Here are 18 silicon-doped crystals with their distance to the site's neighbours and maximum gap near the Fermi level. The values were calculated with PBEsol, using VASP.

```
crystal     crystal structure                                                                 defect  mean distance to neighbours (Å)  max. gap near the Fermi level (eV)
LiBO2                   I-42d                                             Si-doped, cell of 32 atoms                             1.72                                6.28
ZrHf3O8                  Pmm2                                             Si-doped, cell of 24 atoms                             1.69                                4.02
MgAlInO4                 Imma                                             Si-doped, cell of 28 atoms                             1.82                                2.69
BN                   wurtzite  Si-doped, −0.75% biaxial strain in the (0001) plane, cell of 36 atoms                             1.82                                2.57
HfSnO4                   Cmmm                                             Si-doped, cell of 24 atoms                             1.86                                2.30
AlInO3                    R3c                                             Si-doped, cell of 40 atoms                             1.83                                2.19
GaN               zinc blende                                             Si-doped, cell of 32 atoms                             1.79                                1.80
Al2CS                    P3m1                                             Si-doped, cell of 36 atoms                             1.79                                1.59
GaAlP2                  P-4m2                                             Si-doped, cell of 32 atoms                             2.28                                1.36
AlGa3P4                   R3m                                             Si-doped, cell of 32 atoms                             2.30                                1.06
Al3Ga2InN6               P3m1                                             Si-doped, cell of 36 atoms                             2.35                                1.06
Al5InP6                  C222                                             Si-doped, cell of 24 atoms                             2.47                                0.91
RbGaSbH                  P3m1                                             Si-doped, cell of 36 atoms                             2.46                                0.79
ScGaCu2O4               P-3m1                                             Si-doped, cell of 32 atoms                             1.86                                0.68
CdP2                   I4_122                                             Si-doped, cell of 24 atoms                             2.27                                0.65
Na3AsSe3                P2_13                                             Si-doped, cell of 28 atoms                             2.29                                0.60
Ga5As3P2                  R3m                                             Si-doped, cell of 30 atoms                             2.34                                0.40
AlCuTe2                 I-42d                                             Si-doped, cell of 32 atoms                             2.68                                0.32
```

Of the crystals in the table, Si-doped AlCuTe2 has the largest distance to the site's neighbours (2.68 Å) and Si-doped ZrHf3O8 the smallest distance to the site's neighbours (1.69 Å). On the whole, the distance to the site's neighbours goes down as the maximum gap near the Fermi level goes up: where the maximum gap near the Fermi level is larger, the distance to the site's neighbours is mostly smaller.

The tendency does not hold for Si-doped Al3Ga2InN6 and Si-doped CdP2. Although Si-doped Al3Ga2InN6 has a larger maximum gap near the Fermi level (1.06 eV against 0.65 eV), its distance to the site's neighbours (2.35 Å) is larger than that of Si-doped CdP2 (2.27 Å). Among the 6 crystals that contain oxygen, the distance to the site's neighbours averages 1.80 Å, while the other crystals average 2.24 Å.